Results for phosphorus-doped crystals: change in volume per atom, substitution energy and distance to the site's neighbours

Calculations with MACE-MPA-0 in MACE gave the change in volume per atom, substitution energy and distance to the site's neighbours of the 11 phosphorus-doped crystals shown below.

| crystal | crystal structure | defect | change in volume (%) | substitution energy (eV) | mean distance to neighbours (Å) |
|---|---|---|---|---|---|
| SiGe3 | P3m1 | P-doped, cell of 32 atoms | -0.499 | 0.0 | 2.451 |
| Zr2CN | P-3m1 | P-doped, cell of 36 atoms | 1.844 | 0.2 | 2.493 |
| TiSiC2 | P3m1 | P-doped, cell of 48 atoms | 1.526 | 0.3 | 2.238 |
| ZrNb3C4 | R-3m | P-doped, cell of 32 atoms | 2.164 | 0.5 | 2.416 |
| GeSnTeS | R3m | P-doped, cell of 28 atoms | -1.058 | 0.9 | 2.801 |
| MgZnSe2 | P3m1 | P-doped, −0.8% biaxial strain in the (0001) plane, cell of 36 atoms | -0.015 | 1.5 | 2.365 |
| Li3SbTe4 | P-43m | P-doped, cell of 32 atoms | -2.386 | 1.5 | 2.529 |
| HfTiCN | P4mm | P-doped, cell of 32 atoms | 2.773 | 2.8 | 2.353 |
| Zn5CdO6 | P3m1 | P-doped, cell of 36 atoms | 2.744 | 3.6 | 2.250 |
| RbTlO | P4/nmm | P-doped, cell of 24 atoms | -5.894 | 4.0 | 2.757 |
| InGaZnO4 | R3m | P-doped, cell of 28 atoms | 4.348 | 5.5 | 2.343 |

The distance to the site's neighbours and the change in volume per atom broadly move in opposite directions across the table. P-doped HfTiCN and P-doped TiSiC2 depart from this. P-doped HfTiCN has the larger distance to the site's neighbours (2.353 Å against 2.238 Å), yet its change in volume per atom is larger (2.773 % against 1.526 %). The largest change in volume per atom in the table belongs to P-doped InGaZnO4 (4.348 %), the smallest to P-doped RbTlO (-5.894 %). Defect energies are given for neutral defects, with atoms exchanged with the pure elements.